**Band gap and density of crystals that contain chlorine**

The table lists band gap and density for 8 crystals that contain chlorine, calculated with PBE+D3(BJ) in GPAW 26.7.0.

| crystal | structure | band gap (eV) | density (g/cm³) |
|---|---|---|---|
| CaMgCl4 | P2/m | 4.97 | 2.3 |
| K2CaH2Cl2 | P4/mmm | 3.50 | 1.8 |
| YTaCl8 | P2 | 1.98 | 3.3 |
| Ca2CdSnCl8 | P4mm | 1.90 | 3.0 |
| NbBiCl8 | P2 | 1.73 | 3.4 |
| CuCl | I4_1/amd | 1.42 | 4.1 |
| SiGeBi2Cl2 | Pmm2 | 0.00 | 5.4 |
| NbWP2Cl2 | P-6m2 | 0.00 | 6.6 |

Density is highest for NbWP2Cl2, at 6.6 g/cm³, and lowest for K2CaH2Cl2, at 1.8 g/cm³. Band gap and density tend to move in opposite directions: where band gap is larger, density is usually lower. An exception: CaMgCl4 has a larger band gap than K2CaH2Cl2 (4.97 eV, 3.50 eV), while its density of 2.3 g/cm³ is higher than the 1.8 g/cm³ of K2CaH2Cl2. Calculations like these say nothing about synthesis. Some of the crystals listed exist only on paper.